**Computed density of states near the Fermi level, Poisson's ratio and transverse speed of sound of selected crystals that contain sulfur**

For 6 crystals that contain sulfur, the density of states near the Fermi level, Poisson's ratio and transverse speed of sound were calculated in CP2K 2026.2 with PBEsol. The results are tabulated here. Unlike the other columns, the mean atomic mass follows directly from the formula.

```
crystal           mean atomic mass (u)  DOS within 0.2 eV of the Fermi level (states/eV per atom)  Poisson's ratio  transverse speed of sound (km/s)
LaS (rock salt)                   85.5                                                       0.47             0.31                               2.6
Ta2S5 (C2/m)                      74.6                                                       0.05             0.31                               1.9
Ta2S5 (Cmmm)                      74.6                                                       0.53             0.29                               2.8
Sn2SN (P4/mmm)                    70.9                                                       0.62             0.33                               2.2
Cu2GeSe2S (Imm2)                  65.0                                                       0.22             0.32                               2.4
CoS (rock salt)                   45.5                                                       1.26             0.38                               2.8
```

Range of the Poisson's ratio: from 0.29 for Ta2S5 (Cmmm) to 0.38 for CoS. Where the Poisson's ratio is higher, the mean atomic mass is usually lower. LaS has a higher Poisson's ratio than Ta2S5 (Cmmm) (0.31 against 0.29). Its mean atomic mass is nevertheless higher: 85.5 u against 74.6 u.